Calculated band gaps of crystals of three elements

GPAW calculations with MS2 supplied the band gaps of the 15 crystals of three elements tabulated below. The crystal structures had been relaxed with PBE before these calculations. The column of mean atomic masses is taken from the formulas and not from the calculations.

<table>
<tr><th>crystal</th><th>structure</th><th>mean atomic mass (u)</th><th>band gap (eV)</th></tr>
<tr><td>Al4PN3</td><td>Pm</td><td>22.6</td><td>0.9</td></tr>
<tr><td>ScAlN2</td><td>R3m</td><td>25.0</td><td>3.2</td></tr>
<tr><td>SiGeO4</td><td>I4_1md</td><td>27.5</td><td>3.0</td></tr>
<tr><td>Ca3SiO</td><td>Pm-3m</td><td>32.9</td><td>0.4</td></tr>
<tr><td>LiGaS2</td><td>I-42d</td><td>35.2</td><td>3.3</td></tr>
<tr><td>NbGaO4</td><td>Cmmm</td><td>37.8</td><td>1.9</td></tr>
<tr><td>Ga2AsP</td><td>Pmc2_1</td><td>61.3</td><td>1.3</td></tr>
<tr><td>Ga2AsP</td><td>C2</td><td>61.3</td><td>1.3</td></tr>
<tr><td>Si5Ge6Pb</td><td>P3m1</td><td>65.3</td><td>0.0</td></tr>
<tr><td>Na2ZnTe2</td><td>P2_1/c</td><td>73.3</td><td>2.1</td></tr>
<tr><td>AlGa3Sb4</td><td>P-43m</td><td>90.4</td><td>0.5</td></tr>
<tr><td>Al3GaAu2</td><td>Pmmm</td><td>90.8</td><td>0.0</td></tr>
<tr><td>In2SbAs</td><td>R3m</td><td>106.6</td><td>0.0</td></tr>
<tr><td>Ba2CuTe3</td><td>P-6</td><td>120.2</td><td>0.0</td></tr>
<tr><td>Hg2TeSe</td><td>P3m1</td><td>151.9</td><td>0.0</td></tr>
</table>

In most cases, a crystal whose band gap is larger has a lower mean atomic mass. Against the trend, Na2ZnTe2 combines a larger band gap than Ca3SiO (2.1 eV versus 0.4 eV) with a higher mean atomic mass (73.3 u versus 32.9 u).